Crystals of four elements, calculated bulk modulus, volume per atom, formation energy and shear modulus

For 16 crystals of four elements, bulk modulus, volume per atom, formation energy and shear modulus were calculated with PET-OMat-S using UPET. The results are listed below.

| crystal | bulk modulus (GPa) | volume per atom (Å³) | formation energy (eV/atom) | shear modulus (GPa) |
|---|---|---|---|---|
| TiTa2Nb2N5 (R3m) | 274.8 | 10.686 | -1.0899 | 83.71 |
| Al4Ni2IrRu (Pmm2) | 182.8 | 12.885 | -0.7439 | 69.41 |
| AlInB6N8 (Cm) | 196.2 | 8.318 | -0.7331 | 114.50 |
| ZnBe2CdSe4 (Cm) | 59.5 | 21.571 | -0.6894 | 31.74 |
| Sc4AlInRu2 (Pmmm) | 97.3 | 18.862 | -0.5648 | 51.66 |
| Cd3TeSeS (Cc) | 43.5 | 30.549 | -0.5629 | 15.20 |
| Al4Ga4As3P5 (Cm) | 72.3 | 21.865 | -0.4723 | 44.30 |
| GaIn3Hg2Se8 (C2) | 25.5 | 29.908 | -0.4708 | 14.17 |
| Mn2PtRuP2 (Pmn2_1) | 132.4 | 13.585 | -0.4593 | 52.99 |
| Mn4Fe7RhSi4 (P-43m) | 258.9 | 11.149 | -0.3693 | 115.86 |
| NiPt2RuGe4 (Pm) | 145.1 | 15.736 | -0.3612 | 52.24 |
| CoNi2PtGe4 (Pm) | 137.4 | 14.370 | -0.3223 | 51.05 |
| Be2Ge2AsP3 (Pm) | 73.9 | 18.441 | -0.1982 | 53.09 |
| AlGaFe4Co6 (I4/mmm) | 172.6 | 11.638 | -0.1860 | 83.66 |
| CsKCr4As4 (C2/m) | 47.7 | 21.229 | -0.1793 | 24.91 |
| Fe2Ni3Pd2Ir (Pmm2) | 121.3 | 12.788 | -0.0100 | 84.77 |

The table shows a tendency for shear modulus to be lower where volume per atom is larger. Al4Ga4As3P5 and CsKCr4As4 do not fit this pattern. Volume per atom is larger for Al4Ga4As3P5 (21.865 Å³ against 21.229 Å³), while its shear modulus is higher (44.30 GPa against 24.91 GPa). Another exception: Be2Ge2AsP3 has a larger volume per atom than CoNi2PtGe4 (18.441 Å³ versus 14.370 Å³), while its shear modulus is higher (53.09 GPa versus 51.05 GPa).

Whether each of these crystals can actually be made is not settled by calculations of this kind. Some of them exist only on paper.